Computed density, mean nearest-neighbour distance and formation energy for crystals that contain silicon

Calculations with r2SCAN in the unnamed plane-wave code gave the density, mean nearest-neighbour distance and formation energy listed here for 15 crystals that contain silicon.

<table>
<tr><th>crystal</th><th>density (g/cm³)</th><th>mean nearest-neighbour distance (Å)</th><th>formation energy (eV/atom)</th></tr>
<tr><td>Ta2NbSi2Ge4 (C222)</td><td>9.5</td><td>2.61</td><td>-0.3038</td></tr>
<tr><td>TiTaSi2 (Pm)</td><td>7.8</td><td>2.57</td><td>-0.3817</td></tr>
<tr><td>ZrHfW2Si4 (Pm)</td><td>9.9</td><td>2.56</td><td>-0.3798</td></tr>
<tr><td>TiNbWSi6 (P2)</td><td>6.5</td><td>2.53</td><td>-0.4559</td></tr>
<tr><td>Sc2Pt3Si2 (Pbam)</td><td>10.8</td><td>2.53</td><td>-1.2856</td></tr>
<tr><td>PdPt3Si4 (Cc)</td><td>11.1</td><td>2.42</td><td>-0.6549</td></tr>
<tr><td>Zr5Si2C3 (R-3m)</td><td>5.8</td><td>2.41</td><td>-0.9259</td></tr>
<tr><td>CoPd2RuSi8 (R-3m)</td><td>5.6</td><td>2.37</td><td>-0.2766</td></tr>
<tr><td>NiSi (rock salt)</td><td>5.5</td><td>2.35</td><td>0.1204</td></tr>
<tr><td>V2Co4SiGe3 (Amm2)</td><td>7.2</td><td>2.34</td><td>-0.0243</td></tr>
<tr><td>Si5C (P3m1)</td><td>2.5</td><td>2.13</td><td>0.2677</td></tr>
<tr><td>SiGe2PbO8 (Pmmm)</td><td>6.9</td><td>1.87</td><td>-1.6382</td></tr>
<tr><td>Y2ZrSiO7 (Cm)</td><td>4.2</td><td>1.86</td><td>-3.5867</td></tr>
<tr><td>Si3GeC4 (Cm)</td><td>3.9</td><td>1.76</td><td>0.6769</td></tr>
<tr><td>TiSi3O8 (I-42d)</td><td>2.0</td><td>1.62</td><td>-3.0455</td></tr>
</table>

Si3GeC4 had the highest formation energy, 0.6769 eV/atom, and Y2ZrSiO7 the lowest, -3.5867 eV/atom. We saw no clear link between the formation energy and the density of these crystals. Averaged over the 3 crystals that contain oxygen, the formation energy was -2.7568 eV/atom, compared with -0.3020 eV/atom for the others.